This table covers 12 crystals that contain selenium. The columns give band gap, volume per atom and density, calculated with HSE12 using the unnamed plane-wave code. The formula of each crystal fixes its mean atomic mass. The calculations play no part in it.

| crystal | structure | band gap (eV) | volume per atom (Å³) | density (g/cm³) | mean atomic mass (u) |
|---|---|---|---|---|---|
| Cu3AsSe2S2 | Cmm2 | 0.00 | 19.92 | 5.1 | 61.0 |
| MgSe | rock salt | 2.97 | 20.35 | 4.2 | 51.6 |
| Cu3AsSe3S | R3m | 0.00 | 20.72 | 5.4 | 66.8 |
| Mg6TeSe5 | C2/m | 2.46 | 21.30 | 4.3 | 55.7 |
| Cu3AsSe4 | P-43m | 0.00 | 21.56 | 5.6 | 72.7 |
| TeSe3 | R-3c | 0.00 | 24.07 | 6.3 | 91.1 |
| Mg3Te2Se | Immm | 1.38 | 24.13 | 4.7 | 67.8 |
| Cu2HgSnSe4 | I-42m | 0.71 | 24.80 | 6.4 | 95.3 |
| Mg6Te5Se | C2/m | 1.42 | 25.07 | 4.8 | 71.9 |
| CuAgHgSnSe4 | I-4 | 0.67 | 26.40 | 6.3 | 100.8 |
| Y2Se3 | P-3m1 | 2.03 | 26.83 | 5.1 | 82.9 |
| PbSe | rock salt | 0.93 | 29.32 | 8.1 | 143.1 |

On the whole, the mean atomic mass follows the volume per atom upward. One exception involves Mg6Te5Se and TeSe3. Of the two, Mg6Te5Se has the larger volume per atom, 25.07 Å³ to 24.07 Å³. Its mean atomic mass, at 71.9 u, is lower than the 91.1 u of TeSe3. Averaged over the 3 crystals that contain arsenic, the volume per atom is 20.73 Å³. The remaining crystals give 24.70 Å³.